### Results for sheets that contain tin: band gap, layer spacing and mean nearest-neighbour distance

Calculated band gap, layer spacing and mean nearest-neighbour distance (method LDA, code CP2K) are tabulated for 9 sheets that contain tin.

```
crystal                                form  band gap (eV)  layer spacing (Å)  mean nearest-neighbour distance (Å)
SnF4                               3 layers          3.453              3.728                                1.929
CuSnO2                             4 layers          0.000              4.133                                1.997
SnO2                               5 layers          1.373              4.183                                2.081
SnO                                2 layers          0.821              4.692                                2.207
SnS2         turned 180°, S over a deeper S          1.278              5.649                                2.553
PbSnS2                             5 layers          0.000              5.668                                2.600
TiSn2Se2S4                         2 layers          0.000              5.718                                2.490
SiSnTe2S2                          3 layers          0.000              6.249                                2.493
SnSb2Te2Se2                        2 layers          0.000             13.326                                2.906
```

- SnSb2Te2Se2 has the largest mean nearest-neighbour distance in the table (2.906 Å), and SnF4 has the smallest mean nearest-neighbour distance (1.929 Å).
- Crystals with a larger mean nearest-neighbour distance tend to have a larger layer spacing as well.
- SnS2 has a larger mean nearest-neighbour distance than TiSn2Se2S4, 2.553 Å against 2.490 Å, but a smaller layer spacing, 5.649 Å against 5.718 Å. This runs against the trend.